### Computed maximum shift of a host atom and defect formation energy for oxygen vacancies in crystals that contain oxygen

Here are the calculated maximum shift of a host atom and defect formation energy of 9 oxygen vacancies in crystals that contain oxygen. Method: SevenNet-l3i5, run in SevenNet 0.13.0.

```
crystal	crystal structure	defect	max. shift of a host atom (Å)	defect formation energy (eV)
Ba3HfTi2O9	Cmm2	O vacancy (next to 1 Hf and 1 Ti), cell of 29 atoms	0.1	5.8
BaSrNb2O6	Fm-3m	O vacancy, cell of 29 atoms	0.0	5.8
MgGa2O4	Imma	O vacancy (next to 3 Ga and 1 Mg), cell of 27 atoms	0.4	5.1
LaAlO3	R-3c	O vacancy, cell of 39 atoms	0.1	7.3
HfTi2GeO8	P2/m	O vacancy (next to 1 Hf and 2 Ti), cell of 23 atoms	0.3	5.2
Ga3InO6	R3	O vacancy (site 2 of 2), cell of 39 atoms	0.6	4.1
TiSi3O8	Cmmm	O vacancy (site 2 of 3), cell of 23 atoms	0.2	5.3
Zr3HfO8	Immm	O vacancy (site 3 of 3), cell of 23 atoms	0.1	6.7
Mg2Zn3CdO6	P3m1	O vacancy (site 2 of 6), cell of 47 atoms	0.2	3.9
```

Crystals with a larger maximum shift of a host atom mostly have a lower defect formation energy. The trend fails for the O vacancy in MgGa2O4 and the O vacancy in Mg2Zn3CdO6. The O vacancy in MgGa2O4 has the larger maximum shift of a host atom of the two, 0.4 Å against 0.2 Å. Still, its defect formation energy is higher, at 5.1 eV against 3.9 eV.

The O vacancy in LaAlO3 and the O vacancy in BaSrNb2O6 break the trend too. The maximum shift of a host atom is 0.1 Å for the O vacancy in LaAlO3 and 0.0 Å for the O vacancy in BaSrNb2O6, so it is larger for the O vacancy in LaAlO3. The defect formation energy is 7.3 eV for the O vacancy in LaAlO3 and 5.8 eV for the O vacancy in BaSrNb2O6, so the O vacancy in LaAlO3's defect formation energy is higher. Across the table, the defect formation energy ranges from 3.9 eV for the O vacancy in Mg2Zn3CdO6 to 7.3 eV for the O vacancy in LaAlO3. All defects are neutral, and their energies refer to exchange of atoms with the pure elements.